## Crystals of space group P-42m, calculated bulk modulus, transverse speed of sound and mean nearest-neighbour distance

We calculated the bulk modulus, transverse speed of sound and mean nearest-neighbour distance of 8 crystals of space group P-42m with PBE, using VASP 6.6.1. The results are collected in the table.

```
crystal     bulk modulus (GPa)  transverse speed of sound (km/s)  mean nearest-neighbour distance (Å)
AlGaIn2N4               148.76                              3.56                                1.998
Al4Sb2AsP                59.91                              3.08                                2.509
Ga4SbAs2P                58.30                              2.77                                2.478
Zr2HfSnO8               211.24                              2.45                                2.075
Zn2CdHgS4                60.12                              2.13                                2.425
Zn4TeSeO2                73.61                              2.10                                2.210
Zn2CdHgSe4               49.96                              1.83                                2.549
Li2HgI4                  10.11                              1.03                                2.801
```

On the whole, the mean nearest-neighbour distance tended to be smaller where the bulk modulus was higher. The trend did not hold for Al4Sb2AsP and Ga4SbAs2P: Al4Sb2AsP had the higher bulk modulus (59.91 GPa, against 58.30 GPa for Ga4SbAs2P), but its mean nearest-neighbour distance, 2.509 Å, was larger than that of Ga4SbAs2P, 2.478 Å. Of the crystals in the table, Li2HgI4 had the largest mean nearest-neighbour distance (2.801 Å) and AlGaIn2N4 the smallest mean nearest-neighbour distance (1.998 Å).